The following table holds calculated values. It gives the mean nearest-neighbour distance and work function for 8 films with (0001) faces. The calculations used PBEsol in GPAW.

| crystal | crystal structure | film | mean nearest-neighbour distance (Å) | work function (eV) |
|---|---|---|---|---|
| Ge2Sn2Cl(0001) | – | 14 Å, H-capped, Cl at the surface | 2.4486 | 6.122 |
| NbGe2(0001) | P6_222 | 11.3 Å | 2.6238 | 4.259 |
| Ni3S2(0001) | R32 | 9.3 Å | 2.1927 | 5.338 |
| Zr(0001) | hcp | 15.4 Å | 3.0694 | 4.294 |
| Ga(0001) | R-3m | 18.4 Å | 2.6016 | 4.499 |
| Te5Se2(0001) | – | 14 Å, Se at the surface | 2.6672 | 5.013 |
| BaSnPb2(0001) | – | 8 Å, Pb at the surface | 3.2559 | 3.630 |
| WMo2(0001) | CdI2 type | 13.6 Å | 2.6190 | 4.148 |

As a rule, a larger work function goes with a smaller mean nearest-neighbour distance in this table. Zr(0001) and WMo2(0001) form an exception. Zr(0001) has the larger work function of the two, with 4.294 eV against 4.148 eV. Its mean nearest-neighbour distance, however, is larger, with 3.0694 Å against 2.6190 Å. Ge2Sn2Cl(0001) has the largest work function in the table, at 6.122 eV. BaSnPb2(0001) has the smallest, at 3.630 eV.